This table gathers surface energy and electron affinity for 14 films that contain zirconium. All of them came from PBE calculations run in VASP 6.6.1.

```
crystal,crystal structure,film,surface energy (J/m²),electron affinity (eV)
ZrSnSe4(110),Imma,5.4 Å,0.22,4.92
ZrGeO4(100),I-4m2,3.9 Å,0.66,4.54
BaZrS3(001),Pnma,7.0 Å,0.42,4.23
ZrNbSiB(11-20),R3m,3.4 Å,2.07,4.07
ZrSO(100),P4/nmm,5.4 Å,0.85,4.04
ZrTe(11-20),WC type,7.6 Å,1.01,3.72
ZrCoSb(110),half-Heusler,4.3 Å,1.58,3.68
ZrSiO4(110),I4_1/amd,9.4 Å,1.10,3.60
ZrHf3O8(010),Immm,6.9 Å,0.75,3.41
Y2ZrCdO6(001),P2_1/c,8.6 Å,1.16,3.21
ZrHfO4(110),I4_1/a,7.2 Å,0.91,2.34
BaSrZrHfO6(100),I-4,11.7 Å,1.08,2.11
Sr2ZrTiO6(100),I4/m,5.7 Å,0.83,1.85
SrZrTiPbO6(100),I-4,5.7 Å,0.67,1.73
```

No clear link between the surface energy and the electron affinity emerged from these values.